# The density of states near the Fermi level and defect formation energy of point defects in crystals that contain silicon from calculations

Below, the table shows the density of states near the Fermi level and defect formation energy of 11 point defects in crystals that contain silicon, as we calculate them with PBEsol in GPAW 26.7.0.

| crystal | crystal structure | defect | DOS within 0.4 eV of the Fermi level (states/eV per atom) | defect formation energy (eV) |
|---|---|---|---|---|
| Ti2SiGe | Pmmm | Si-on-Ge antisite, cell of 32 atoms | 0.638 | -0.2 |
| Zr2TiPtSi4 | Pm | Pt vacancy, cell of 31 atoms | 0.511 | 1.9 |
| Si | I4_1/amd | C interstitial, cell of 33 atoms | 0.366 | 2.1 |
| TaSiAs | P4/nmm | Si vacancy, cell of 23 atoms | 0.324 | 2.3 |
| PdSi | Pnma | Si-on-Pd antisite, cell of 32 atoms | 0.317 | 1.6 |
| Pt2SiGe | Pmma | Si-on-Pt antisite (next to 2 Ge and 4 Si), cell of 32 atoms | 0.315 | 3.5 |
| SiGe2Sn3 | P3m1 | Ge vacancy (next to 1 Ge and 3 Sn), cell of 23 atoms | 0.301 | 1.3 |
| Si2GeC | R3m | C-on-Si antisite (3-fold site), cell of 28 atoms | 0.257 | 3.6 |
| Si3Sn2C | P3m1 | C-on-Si antisite (next to 1 C), cell of 24 atoms | 0.178 | 2.1 |
| Si4SnC | Imm2 | Si vacancy (site 2 of 4), cell of 29 atoms | 0.138 | -0.4 |
| Si4GeC3 | P-43m | C-on-Ge antisite, cell of 32 atoms | 0.077 | -3.0 |

Sorting the crystals by density of states near the Fermi level does not bring the defect formation energy into any clear order. At 0.638 states/eV per atom, the density of states near the Fermi level of the Si-on-Ge antisite in Ti2SiGe is the highest density of states near the Fermi level in the table. The lowest density of states near the Fermi level belongs to the C-on-Ge antisite in Si4GeC3, with 0.077 states/eV per atom.